Results for aluminium-doped crystals: distance to the site's neighbours, substitution energy and maximum gap near the Fermi level

The table lists the distance to the site's neighbours, substitution energy and maximum gap near the Fermi level of 9 aluminium-doped crystals. I calculated all values with r2SCAN in the unnamed code.

| crystal | crystal structure | defect | mean distance to neighbours (Å) | substitution energy (eV) | max. gap near the Fermi level (eV) |
|---|---|---|---|---|---|
| Pt2Bi2O7 | Fd-3m | Al-doped, cell of 44 atoms | 1.9572 | −5.933 | 1.04 |
| Mg5Zn2O7 | C2/m | Al-doped, cell of 42 atoms | 1.9714 | −0.749 | 3.72 |
| SiC | P6_3mc | Al-doped, cell of 32 atoms | 1.9746 | 1.702 | 2.43 |
| HfSiC2 | P3m1 | Al-doped, cell of 32 atoms | 2.0566 | 0.997 | 1.22 |
| Sc3In2N5 | R-3m | Al-doped, cell of 30 atoms | 2.1593 | −2.291 | 1.55 |
| Zn2GaCuS4 | I-42m | Al-doped, cell of 32 atoms | 2.2875 | 1.182 | 1.65 |
| MgGeP2 | Pna2_1 | Al-doped, cell of 32 atoms | 2.3569 | −0.153 | 1.69 |
| Y2O3 | P-3m1 | Al-doped, cell of 45 atoms | 2.3770 | 1.937 | 4.75 |
| CdCu2GeSe4 | I-42m | Al-doped, cell of 32 atoms | 2.3962 | −1.603 | 0.34 |

The substitution energy is highest for Al-doped Y2O3 (1.937 eV) and lowest for Al-doped Pt2Bi2O7 (−5.933 eV). Where the maximum gap near the Fermi level is larger, the substitution energy is mostly higher too. Al-doped Mg5Zn2O7 does not follow this: its maximum gap near the Fermi level is larger than that of Al-doped Zn2GaCuS4 (3.72 eV against 1.65 eV), yet its substitution energy is lower (−0.749 eV against 1.182 eV). All defects here are neutral. Their energies refer to atoms exchanged with the pure elements.